We calculated the band gap, formation energy and effective electron mass of 8 crystals that contain yttrium with PBEsol in CP2K 2026.2 and give the results in the table.

| crystal | band gap (eV) | formation energy (eV/atom) | electron mass (mₑ) |
|---|---|---|---|
| La2LuYO6 (Pm) | 3.8 | -3.4777 | 1.12 |
| LaYAl2O6 (Imm2) | 4.1 | -3.3549 | 0.71 |
| Y2TaNbO8 (P1) | 2.6 | -3.2672 | 1.37 |
| Y2WO6 (Ccce) | 2.7 | -3.1145 | 2.16 |
| Y2MgO4 (I4/mmm) | 3.1 | -3.1130 | 0.50 |
| YInSeO (R3m) | 1.0 | -1.8592 | 0.54 |
| YScN2 (R3m) | 2.1 | -1.6275 | 0.91 |
| YScAl2N4 (Fmmm) | 0.6 | -1.5144 | 0.35 |

On the whole, the formation energy falls as the band gap rises: where the band gap is larger, the formation energy tends to be lower. This does not hold for Y2MgO4 against Y2TaNbO8. With 3.1 eV its band gap is larger than the 2.6 eV of Y2TaNbO8, but its formation energy is higher: -3.1130 eV/atom compared with -3.2672 eV/atom. No crystal here has a band gap above that of LaYAl2O6, which is 4.1 eV, and none has one below that of YScAl2N4, which is 0.6 eV.